Here are minimum direct gap and electronic permittivity for 14 crystals that contain nitrogen. Every value was calculated with LDA, using Quantum ESPRESSO. The crystal structures had been relaxed with PBEsol before these calculations.

\begin{tabular}{lrr}
\hline
crystal & minimum direct gap (eV) & electronic relative permittivity \\
\hline
Si3N4 (P6\_3/m) & 4.311 & 4.290 \\
BN (zinc blende) & 8.727 & 4.581 \\
BN (wurtzite) & 8.235 & 4.593 \\
AlN (zinc blende) & 4.139 & 4.594 \\
AlBN2 (Pmc2\_1) & 4.625 & 4.788 \\
GaAl3N4 (P-43m) & 3.344 & 4.865 \\
AlN (rock salt) & 5.757 & 5.048 \\
Si3N4 (Fd-3m) & 3.303 & 5.271 \\
SrMg2N2 (P4mm) & 1.382 & 5.682 \\
GaN (zinc blende) & 1.786 & 5.891 \\
ScAl2InN4 (P3m1) & 1.701 & 5.918 \\
ScInN2 (P3m1) & 1.491 & 6.893 \\
ScAlInN3 (P3m1) & 2.126 & 8.263 \\
YScInN3 (P3m1) & 1.948 & 9.419 \\
\hline
\end{tabular}

YScInN3 has the highest electronic permittivity here (9.419), and Si3N4 (P6_3/m) the lowest (4.290). Crystals with a higher electronic permittivity mostly have a smaller minimum direct gap, though not in every case.

ScAlInN3 goes against this: its electronic permittivity is higher than that of SrMg2N2 (8.263 against 5.682), yet its minimum direct gap is larger, 2.126 eV against 1.382 eV. One more exception concerns AlN (rock salt) and AlN (zinc blende). The electronic permittivity is 5.048 for AlN (rock salt) and 4.594 for AlN (zinc blende), so the electronic permittivity of AlN (rock salt) is higher. Even so, AlN (rock salt) ends up with a minimum direct gap of 5.757 eV, which is larger than the 4.139 eV of AlN (zinc blende). Each heavier member of the group gives a larger value of electronic permittivity: BN (zinc blende) 4.581, AlN (zinc blende) 4.594, GaN 5.891.

Calculations like these do not show whether all of these crystals can actually be made, and some exist only on paper.